# Computed surface energy, electron affinity and band gap for films that contain phosphorus

For 14 films that contain phosphorus, the surface energy, electron affinity and band gap given below were obtained from PBE calculations carried out in Quantum ESPRESSO.

| crystal | crystal structure | film | surface energy (J/m²) | electron affinity (eV) | band gap (eV) |
|---|---|---|---|---|---|
| Ba3ZnP2S(110) | P4/mmm | 6.6 Å | 0.301 | 2.52 | 0.8 |
| In4AsP2N(11-20) | R3m | 4.1 Å | 0.322 | 3.85 | 1.5 |
| K4BeAsP(11-20) | R3m | 8.5 Å | 0.324 | 2.50 | 0.2 |
| Cd2P3Cl(001) | C2/c | 3.8 Å | 0.351 | 3.42 | 1.6 |
| AlIn4As4P(11-20) | R3m | 4.3 Å | 0.396 | 3.58 | 1.7 |
| SrIn2SbP(11-20) | P6_3mc | 8.8 Å | 0.518 | 3.41 | 0.3 |
| Al2In3As4P(010) | Cm | 8.4 Å | 0.542 | 3.91 | 1.3 |
| AlIn4As2P3(11-20) | R3m | 6.3 Å | 0.597 | 4.54 | 0.7 |
| Al5As2P3(100) | Imm2 | 4.0 Å | 0.644 | 3.70 | 2.2 |
| Al2Ga3As3P2(11-20) | R3m | 8.0 Å | 0.657 | 4.08 | 1.1 |
| GaP(110) | zinc blende | 5.8 Å | 0.794 | 4.90 | 0.5 |
| Al4AsP3(11-20) | R3m | 7.9 Å | 0.819 | 4.31 | 1.3 |
| Al2Ga3P5(11-20) | R3m | 5.8 Å | 0.859 | 5.00 | 0.5 |
| AlP(110) | zinc blende | 5.8 Å | 0.959 | 5.16 | 0.4 |

Surface energy and electron affinity are positively correlated in this set: crystals whose surface energy is higher mostly have a larger electron affinity. This does not apply to every pair. SrIn2SbP(11-20) has a higher surface energy than In4AsP2N(11-20) (0.518 J/m² and 0.322 J/m²) and nevertheless a smaller electron affinity (3.41 eV and 3.85 eV).